Defect formation energy and gap between filled and empty levels of point defects in crystals that contain indium

We calculated the defect formation energy and gap between filled and empty levels of 6 point defects in crystals that contain indium with r2SCAN, using VASP. The table collects the results.

<table>
<tr><th>crystal</th><th>crystal structure</th><th>defect</th><th>defect formation energy (eV)</th><th>gap between filled and empty levels (eV)</th></tr>
<tr><td>Al2GaInO6</td><td>R3</td><td>In vacancy, cell of 39 atoms</td><td>8.3</td><td>0.403</td></tr>
<tr><td>Sc2GaInO6</td><td>Cm</td><td>Ga-on-Sc antisite (site 2 of 2), cell of 30 atoms</td><td>4.5</td><td>3.522</td></tr>
<tr><td>Al2GaIn3As6</td><td>P3m1</td><td>H interstitial, cell of 37 atoms</td><td>1.7</td><td>0.000</td></tr>
<tr><td>InAgSe2</td><td>I-42d</td><td>In-on-Ag antisite, cell of 32 atoms</td><td>0.9</td><td>0.000</td></tr>
<tr><td>In4AsPN2</td><td>I-42m</td><td>P-on-As antisite, cell of 32 atoms</td><td>-0.2</td><td>0.000</td></tr>
<tr><td>AlGa2InP4</td><td>Amm2</td><td>Al-on-In antisite, cell of 32 atoms</td><td>-1.0</td><td>1.602</td></tr>
</table>

No clear link between the gap between filled and empty levels and the defect formation energy shows up in these rows. All defects here are neutral. Their energies assume atoms are exchanged with the pure elements.